### Crystals of space group P-3m1: calculated density and mean nearest-neighbour distance

For 16 crystals of space group P-3m1 I computed the density and mean nearest-neighbour distance with PBEsol. The calculations were carried out in VASP, and the table summarizes the results. Unlike the other columns, the mean atomic mass is not a result of the calculations but is fixed by the formula.

| crystal | density (g/cm³) | mean nearest-neighbour distance (Å) | mean atomic mass (u) |
|---|---|---|---|
| Li6NCl3 | 1.94 | 2.25 | 16.2 |
| HfTiO4 | 2.99 | 1.84 | 48.4 |
| HfNb2N3 | 10.45 | 2.20 | 67.7 |
| Sn3TeSe2 | 6.39 | 3.01 | 106.9 |
| YbGdAl2O6 | 6.86 | 1.93 | 48.0 |
| Ag8OF3 | 9.13 | 2.37 | 78.0 |
| Li2TiN2 | 3.43 | 1.98 | 18.0 |
| RuMo7N8 | 9.37 | 2.14 | 55.3 |
| YbIn2Sb2 | 7.18 | 3.00 | 129.2 |
| NiMo2 | 9.98 | 2.63 | 83.5 |
| SrNb2Pb3O9 | 7.37 | 2.11 | 69.3 |
| Y3Si2Cl | 4.21 | 2.82 | 59.7 |
| Al2HgC2 | 7.12 | 2.16 | 55.7 |
| Zr8Al4CN3 | 5.67 | 2.44 | 55.7 |
| BaPb2As2 | 7.36 | 2.97 | 140.3 |
| TiTaW2 | 15.38 | 2.71 | 149.1 |

Of the crystals in the table, Sn3TeSe2 has the largest mean nearest-neighbour distance, 3.01 Å, and HfTiO4 has the smallest, 1.84 Å. As a rule, though not without exception, a crystal with a higher mean atomic mass also has a larger mean nearest-neighbour distance here. This does not hold for SrNb2Pb3O9 and Li6NCl3. Although SrNb2Pb3O9 has the higher mean atomic mass (69.3 u against 16.2 u), its mean nearest-neighbour distance (2.11 Å) is smaller than that of Li6NCl3 (2.25 Å).